### Mean nearest-neighbour distance, band gap and lattice parameter c of crystals of space group P-42m

Each row is one of 9 crystals of space group P-42m. The columns give mean nearest-neighbour distance, band gap and lattice parameter c. Every value was calculated with PBEsol, using ABINIT.

| crystal | mean nearest-neighbour distance (Å) | band gap (eV) | c (Å) |
|---|---|---|---|
| Si5GeC2 | 2.0548 | 0.000 | 5.05 |
| ZrHf2TiO8 | 1.9914 | 3.409 | 5.03 |
| Si5Ge2C | 2.1347 | 0.000 | 5.22 |
| ZrHf2TiS8 | 2.4458 | 0.608 | 6.19 |
| Zr2HfTiO8 | 1.9845 | 3.441 | 5.03 |
| Li2VCuS4 | 2.2493 | 1.216 | 5.29 |
| LiVCu2S4 | 2.2403 | 0.951 | 5.90 |
| LiCuS | 2.3740 | 0.693 | 5.54 |
| ZrHf2TiSe8 | 2.5835 | 0.229 | 6.52 |

The mean nearest-neighbour distance spans from 1.9845 Å for Zr2HfTiO8 to 2.5835 Å for ZrHf2TiSe8. The lattice parameter c and the mean nearest-neighbour distance tend to rise together. Crystals with a larger lattice parameter c mostly have a larger mean nearest-neighbour distance. The trend fails for LiVCu2S4 and Li2VCuS4. By lattice parameter c, LiVCu2S4 is ahead: 5.90 Å against 5.29 Å. By mean nearest-neighbour distance, the result is smaller for LiVCu2S4: 2.2403 Å against 2.2493 Å. Take ZrHf2TiO8 1.9914 Å, ZrHf2TiS8 2.4458 Å, ZrHf2TiSe8 2.5835 Å. Only one element differs, each a row further down the same group. The mean nearest-neighbour distance grows at every step.